**The density and refractive index of crystals that contain aluminium from calculation**

Using the unnamed code and r2SCAN+D3(BJ), we determined the density and refractive index of 9 crystals that contain aluminium. The table summarizes these results.

| crystal | density (g/cm³) | long-wavelength refractive index |
|---|---|---|
| Al2InN3 (Cmc2_1) | 4.96 | 2.243 |
| AlAgO2 (R-3m) | 6.37 | 2.307 |
| AlSbO3 (R3m) | 5.81 | 2.175 |
| Al4GaP5 (R3m) | 2.73 | 2.773 |
| Al2GaInN4 (P-42m) | 5.22 | 2.275 |
| Zn2AlAgSe2S2 (Fmm2) | 4.69 | 2.423 |
| Al2GaAg3O6 (C2/m) | 6.72 | 2.324 |
| AlGaAg2O4 (P-3m1) | 6.88 | 2.334 |
| AlGaAg2O4 (R-3m) | 6.88 | 2.334 |

The 5 crystals that contain oxygen had a mean density of 6.53 g/cm³, compared with 4.40 g/cm³ for the others. Within this set of crystals, the density showed no clear dependence on the refractive index.